For 9 point defects in crystals that contain silicon, the table lists maximum atomic spin moment and gap between filled and empty levels as calculated at the HSEsol level in VASP 6.6.1. Before these calculations, I relaxed all structures with PBEsol.

```
crystal    crystal structure                                      defect  max. spin moment of an atom (μB)  gap between filled and empty levels (eV)
MgSiN2                   R3m                                     7.14% C                               0.4                                     0.000
TiSiO4                  Cmmm                   N-doped, cell of 24 atoms                               0.5                                     1.650
TiSi2O6                 C222                Ti vacancy, cell of 35 atoms                               0.7                                     2.445
NbInSi2O8              I-4m2  Si vacancy (site 2 of 2), cell of 35 atoms                               0.7                                     0.793
TiSiC2                  P3m1                  Ta-doped, cell of 36 atoms                               0.1                                     0.000
Si3Ge3N8                 P-6                Ge vacancy, cell of 27 atoms                               0.6                                     0.850
SnSiO4                  Cmmm                Sn vacancy, cell of 23 atoms                               0.3                                     0.000
Ge2SiN4                  R3m                  Cr-doped, cell of 28 atoms                               2.0                                     2.024
Si2GeN4                   Cc                  Cr-doped, cell of 28 atoms                               1.9                                     2.504
```

The maximum atomic spin moment ranges from 0.1 μB for Ta-doped TiSiC2 to 2.0 μB for Cr-doped Ge2SiN4. I see a general tendency for maximum atomic spin moment and gap between filled and empty levels to increase together. The Si vacancy in NbInSi2O8 goes against this. Its maximum atomic spin moment is larger than that of N-doped TiSiO4 (0.7 μB against 0.5 μB), yet its gap between filled and empty levels is smaller (0.793 eV against 1.650 eV). I find a mean maximum atomic spin moment of 1.5 μB for the 3 crystals that contain germanium and of 0.5 μB for the remainder.